The table below lists net spin moment per atom and formation energy for 11 crystals that contain europium, all calculated with PBEsol in VASP.

| crystal | structure | net moment per atom (μB) | formation energy (eV/atom) |
|---|---|---|---|
| EuTe | rock salt | 3.5 | −1.704 |
| Eu2TeSe | P4/mmm | 3.5 | −1.851 |
| Eu3SO2 | P-3m1 | 3.5 | −2.667 |
| EuGeP2 | P3m1 | 1.7 | −0.235 |
| EuReBiSb | I4/mmm | 1.7 | −0.077 |
| EuTiSO2 | P4/mmm | 1.4 | −2.599 |
| EuAg3Au2 | Cmmm | 1.2 | −0.296 |
| SrEuAu2As2 | P-3m1 | 1.2 | −0.945 |
| EuYAl6Ru4 | P6/mmm | 0.6 | −0.503 |
| LaEuP2O8 | I-4m2 | 0.5 | −2.977 |
| EuPb3 | P4/mmm | 0.0 | −0.463 |

Net spin moment per atom and formation energy look unrelated in this set, at least as far as we can tell from the table. On average, the formation energy is −2.748 eV/atom for the 3 crystals that contain oxygen and −0.759 eV/atom for the others.